## Table of band gap and effective electron mass for crystals of three elements

For 9 crystals of three elements, the band gap and effective electron mass were calculated with PW91 using GPAW 26.7.0. The results are collected in the following table. Structural relaxation had been performed separately, with PBE, before the values reported here were computed. Mean atomic masses are also listed. They follow from the formula of each crystal rather than from the calculations.

\begin{tabular}{lrrr}
\hline
crystal & mean atomic mass (u) & band gap (eV) & electron mass (mₑ) \\
\hline
ZnCd3Se4 (Cm) & 90 & 0.6 & 0.06 \\
Ga5AsP4 (Imm2) & 55 & 1.2 & 0.08 \\
GeSnO3 (Amm2) & 48 & 1.0 & 0.36 \\
Sn2CO6 (C222) & 38 & 1.6 & 0.41 \\
CsNa2S3 (Amm2) & 46 & 1.2 & 0.51 \\
Na2HgO2 (I4/mmm) & 56 & 1.7 & 0.55 \\
GeSiO3 (Amm2) & 30 & 2.8 & 0.57 \\
HfGeO3 (Amm2) & 60 & 2.5 & 0.58 \\
ZnCO3 (R-3c) & 25 & 3.6 & 0.72 \\
\hline
\end{tabular}

- As a rule, though not without exceptions, a larger effective electron mass is accompanied by a larger band gap.
- The trend does not hold for all pairs. The effective electron mass of GeSnO3 is larger than that of Ga5AsP4 (0.36 mₑ against 0.08 mₑ), but its band gap is smaller (1.0 eV against 1.2 eV).
- The crystals ZnCO3 and ZnCd3Se4 mark the two ends of the range in effective electron mass, with 0.72 mₑ and 0.06 mₑ, respectively.
- Taken as a group, the 6 crystals that contain oxygen have a mean effective electron mass of 0.53 mₑ, against 0.22 mₑ for the rest of the table.

Band gaps calculated with PW91 are usually smaller than measured ones.